Calculated formation energy and Fermi velocity for 8 crystals that contain cadmium follow. Method: r2SCAN, program: unnamed code.

| crystal | structure | formation energy (eV/atom) | mean Fermi velocity (×10⁵ m/s) |
|---|---|---|---|
| CdNiO2 | P3m1 | -0.905 | 2.1 |
| Cd2BiCl | R3m | -0.332 | 3.7 |
| Cd2BiCl | R-3m | -0.327 | 7.2 |
| Cd2Pt | antifluorite | -0.295 | 11.2 |
| ZnCd2Ag | Heusler | 0.045 | 16.1 |
| InCd | Fd-3m | 0.083 | 12.0 |
| CdSiN2 | R-3m | 0.347 | 2.2 |
| CdGeCO | P3m1 | 0.428 | 3.1 |

Of all entries, CdGeCO shows the highest formation energy (0.428 eV/atom) and CdNiO2 the lowest (-0.905 eV/atom). The table gives no clear connection between formation energy and Fermi velocity.